# Young's modulus, Poisson's ratio and transverse speed of sound across crystals that contain nitrogen

The table below lists the Young's modulus, Poisson's ratio and transverse speed of sound of 12 crystals that contain nitrogen, calculated with PBEsol in the unnamed plane-wave code.

| crystal | Young's modulus (GPa) | Poisson's ratio | transverse speed of sound (km/s) |
|---|---|---|---|
| Ta3Mo3CN5 (P2) | 577.6 | 0.2372 | 4.4 |
| Ta3WN4 (P-6m2) | 567.1 | 0.2471 | 3.8 |
| ZrTi2NbN4 (P4/mmm) | 438.8 | 0.2500 | 5.1 |
| AlGa5N6 (P31m) | 274.3 | 0.2606 | 4.4 |
| Hf6Al2CN (C2/m) | 254.2 | 0.2271 | 3.0 |
| ScAl3Ga2N6 (Cm) | 222.8 | 0.2982 | 4.5 |
| GaIn2B5N8 (Pm) | 196.7 | 0.3330 | 3.8 |
| Sc3AlN4 (Pm) | 178.6 | 0.3235 | 4.3 |
| Ta2SeSN2 (P4mm) | 170.9 | 0.3645 | 2.4 |
| HfSiN2O (Cc) | 138.2 | 0.3342 | 3.1 |
| Si3As3N (P6_3/m) | 84.1 | 0.3044 | 2.9 |
| La3YN (Pm-3m) | 80.3 | 0.2630 | 2.2 |

The Poisson's ratio ranges from 0.2271 for Hf6Al2CN to 0.3645 for Ta2SeSN2. Sorting the table by Poisson's ratio shows the Young's modulus mostly decreasing as the Poisson's ratio increases. Compare GaIn2B5N8 and La3YN. The Poisson's ratio of GaIn2B5N8 (0.3330) is higher than that of La3YN (0.2630), but the Young's modulus of GaIn2B5N8 (196.7 GPa) is higher than that of La3YN (80.3 GPa).